Calculated band gap, electron affinity and ionisation energy are tabulated for 12 films that contain aluminium. Calculations were done with r2SCAN+rVV10 in VASP 6.6.1. Structures were relaxed beforehand with r2SCAN, not with the method used here.

| crystal | crystal structure | film | band gap (eV) | electron affinity (eV) | ionisation energy (eV) |
|---|---|---|---|---|---|
| Al2O3(100) | C2/m | 22.9 Å | 5.16 | 1.93 | 7.09 |
| AlN(110) | zinc blende | 6.2 Å | 2.96 | 2.98 | 5.95 |
| AlBN2(11-20) | P3m1 | 7.1 Å | 2.91 | 2.26 | 5.18 |
| Al2CO(11-20) | P-6m2 | 5.2 Å | 2.13 | 2.87 | 5.00 |
| Al3SbAs2(11-20) | P3m1 | 4.1 Å | 2.11 | 3.64 | 5.75 |
| Al2SbAs(11-20) | R3m | 4.2 Å | 2.02 | 3.65 | 5.67 |
| Sc2AlN3(001) | I4/mmm | 6.5 Å | 1.17 | 1.95 | 3.11 |
| Al2GaN3(11-20) | P-3m1 | 8.7 Å | 0.86 | 4.02 | 4.88 |
| Al2InSbAs2(100) | Imm2 | 10.5 Å | 0.86 | 4.29 | 5.14 |
| InAlSb2(11-20) | R3m | 11.2 Å | 0.83 | 4.12 | 4.95 |
| AlBSbN(11-20) | P3m1 | 6.8 Å | 0.59 | 3.95 | 4.54 |
| AlBSb2(11-20) | R3m | 8.0 Å | 0.58 | 4.40 | 4.97 |

Where the electron affinity is larger, the band gap is usually smaller. Compare AlN(110) (electron affinity 2.98 eV, band gap 2.96 eV) with Sc2AlN3(001) (electron affinity 1.95 eV, band gap 1.17 eV). AlN(110) has the larger electron affinity, yet the larger band gap. The 6 crystals that contain antimony have a mean electron affinity of 4.01 eV, the others a mean of 2.67 eV.